For 10 films with (001) faces that contain nickel, the table gives the work function, maximum atomic spin moment and mean nearest-neighbour distance as calculated with PBE in VASP.

```
crystal        crystal structure                     film  work function (eV)  max. spin moment of an atom (μB)  mean nearest-neighbour distance (Å)
Ni(001)                      fcc                   14.1 Å               4.894                              0.72                                2.464
Ni3Pd2(001)                 C2/m                    5.5 Å               4.739                              0.88                                2.444
Al2CoNi(001)                Cmcm                    4.1 Å               4.715                              0.00                                2.470
Ni2Pt3(001)                    –  10 Å, Ni at the surface               4.627                              0.91                                2.595
Fe2Ni(001)                I4/mmm                   16.6 Å               4.601                              2.80                                2.487
Fe2NiRu2(001)                  –   7 Å, Ru at the surface               4.525                              2.40                                2.462
NiO(001)               rock salt                    6.3 Å               4.370                              1.33                                2.075
FeNiCu3(001)                   –  11 Å, Fe at the surface               4.005                              2.90                                2.470
Fe2NiO3(001)                   –  13 Å, Fe at the surface               3.922                              3.67                                2.084
Fe4Ni(001)                I4/mmm                    7.1 Å               3.812                              2.88                                2.438
```

Crystals with a larger work function tend to have a smaller maximum atomic spin moment, though not without exception. Fe2Ni(001) and NiO(001) depart from this pattern. The work function is larger for Fe2Ni(001) (4.601 eV) than for NiO(001) (4.370 eV), yet the maximum atomic spin moment of Fe2Ni(001), at 2.80 μB, is larger than the 1.33 μB found for NiO(001). A nearly equal work function, 4.627 eV for Ni2Pt3(001) and 4.601 eV for Fe2Ni(001), does not mean a similar maximum atomic spin moment. The values are 0.91 μB and 2.80 μB.